For this exercise, the mean nearest-neighbour distance, density and effective electron mass of 12 crystals of space group R3m were calculated with r2SCAN, using VASP 6.6.1, and collected in the table below. Only the mean atomic mass was independent of the calculations, being fixed by the formula of each crystal.

```
crystal      mean nearest-neighbour distance (Å)  mean atomic mass (u)  density (g/cm³)  electron mass (mₑ)
ZnHgS2                                    2.3871                  82.5              6.0               0.102
AlB4N5                                    1.5694                  14.0              3.4               0.484
LiBrO3                                    1.7189                  27.0              2.8               0.802
Al2In3As3P2                               2.4943                  68.5              4.5               0.088
Mg4CdTe5                                  2.8006                  84.8              4.1               0.182
HfSnO3                                    2.0572                  69.0              8.1               0.394
AgAsO3                                    1.8098                  46.2              5.4               0.329
GaB4N5                                    1.5690                  18.3              4.4               0.492
MgScGaO4                                  1.9718                  29.0              4.3               0.439
InAlN2                                    1.9489                  42.5              5.5               0.163
AlIn4As5                                  2.5827                  86.1              5.2               0.032
Mg4PbTe4Se                                2.7601                  89.4              4.3               0.737
```

Crystals with a larger mean nearest-neighbour distance mostly had a higher mean atomic mass as well, though the tendency was not strict. Comparing MgScGaO4 with AgAsO3 gave a counterexample. The mean nearest-neighbour distance of MgScGaO4, 1.9718 Å, was larger than that of AgAsO3, 1.8098 Å, whereas its mean atomic mass, 29.0 u, was lower than the 46.2 u found for AgAsO3. The mean nearest-neighbour distance was largest for Mg4CdTe5 and smallest for GaB4N5, with values of 2.8006 Å and 1.5690 Å.